We report the calculated effective hole mass and minimum direct gap of 9 crystals of three elements. All values come from rSCAN runs in VASP. The crystal structures were relaxed beforehand with PBE.

```
crystal           hole mass (mₑ)  minimum direct gap (eV)
Al2SbAs (R3m)                0.2                      0.8
Al5Sb4P (R3m)                0.2                      0.5
Sc2Se2S (P-6m2)              0.3                      1.5
InBN2 (R3m)                  0.3                      1.0
Sc4AlN5 (I4/mmm)             0.3                      0.5
RuTeSe (Pmn2_1)              0.6                      1.1
LiCuCl2 (P4/mmm)             0.9                      2.2
HfTiO4 (Pc)                  1.3                      3.7
Al2SiO5 (Pnma)               2.5                      5.8
```

A larger minimum direct gap mostly goes with a larger effective hole mass. Compared with Sc4AlN5, Al2SbAs has a larger minimum direct gap, 0.8 eV against 0.5 eV, and nevertheless a smaller effective hole mass, 0.2 mₑ against 0.3 mₑ.